### Computed minimum optical phonon frequency, refractive index, density and volume per atom for a set of crystals of space group Cm that contain oxygen

For 8 crystals of space group Cm that contain oxygen, the minimum optical phonon frequency, refractive index, density and volume per atom were calculated with PBE in VASP 6.6.1, and the table gathers the results.

| crystal | min. optical phonon at Γ (cm⁻¹) | long-wavelength refractive index | density (g/cm³) | volume per atom (Å³) |
|---|---|---|---|---|
| Sc2SiGeO7 | 97.2 | 1.924 | 3.71 | 12.324 |
| SiGeN2O | 200.6 | 1.932 | 3.67 | 13.089 |
| YAlO3 | -112.5 | 1.949 | 4.22 | 12.905 |
| Y2HfTiO7 | 93.5 | 1.960 | 4.95 | 15.749 |
| Sc2TiSiO7 | 143.3 | 2.026 | 3.33 | 12.611 |
| AlInO3 | 40.4 | 2.040 | 5.36 | 11.763 |
| ZrSnPb2O6 | 33.7 | 2.408 | 8.12 | 14.729 |
| ZrHfPb2O6 | 30.4 | 2.412 | 8.73 | 14.831 |

Where the minimum optical phonon frequency is higher, the density is usually lower. One pair that goes against it is AlInO3 and YAlO3. Although AlInO3 has the higher minimum optical phonon frequency, 40.4 cm⁻¹ compared with -112.5 cm⁻¹, its density of 5.36 g/cm³ is higher than the 4.22 g/cm³ of YAlO3.

Across the table, minimum optical phonon frequencies run from -112.5 cm⁻¹ for YAlO3 to 200.6 cm⁻¹ for SiGeN2O. Those that contain silicon, 3 in all, reach a mean minimum optical phonon frequency of 147.0 cm⁻¹, while the remaining crystals average 17.1 cm⁻¹.

In the table, negative phonon frequencies stand for imaginary ones. An imaginary frequency means the structure is not stable in this form.